Using the unnamed code with PBEsol, I obtained the elastic constant C44, elastic constant C12 and band gap of 9 crystals with the half-Heusler structure, listed in the table below.

| crystal | C44 (GPa) | C12 (GPa) | band gap (eV) |
|---|---|---|---|
| InCuSn | 22.15 | 52.5 | 0.000 |
| CuAgSn | 24.77 | 78.8 | 0.000 |
| MgAgSn | 29.45 | 51.8 | 0.000 |
| ThNiSn | 34.77 | 47.6 | 0.197 |
| HfRhBi | 55.23 | 101.9 | 0.299 |
| VFeSb | 47.73 | 112.5 | 0.318 |
| ThPdSn | 37.18 | 70.5 | 0.344 |
| ThPtSn | 37.91 | 80.3 | 0.683 |
| TiPtGe | 85.49 | 139.3 | 0.888 |

Replacing one element by the elements below it in the same group raises the band gap at every step, as the series ThNiSn 0.197 eV, ThPdSn 0.344 eV, ThPtSn 0.683 eV shows. There is a general tendency for the elastic constant C44 to be higher when the band gap is larger. This does not hold for ThPdSn and HfRhBi. Although the band gap of ThPdSn is larger (0.344 eV compared with 0.299 eV), its elastic constant C44 of 37.18 GPa is lower than the 55.23 GPa of HfRhBi. The 6 crystals that contain tin have a mean band gap of 0.204 eV, compared with 0.502 eV for the others.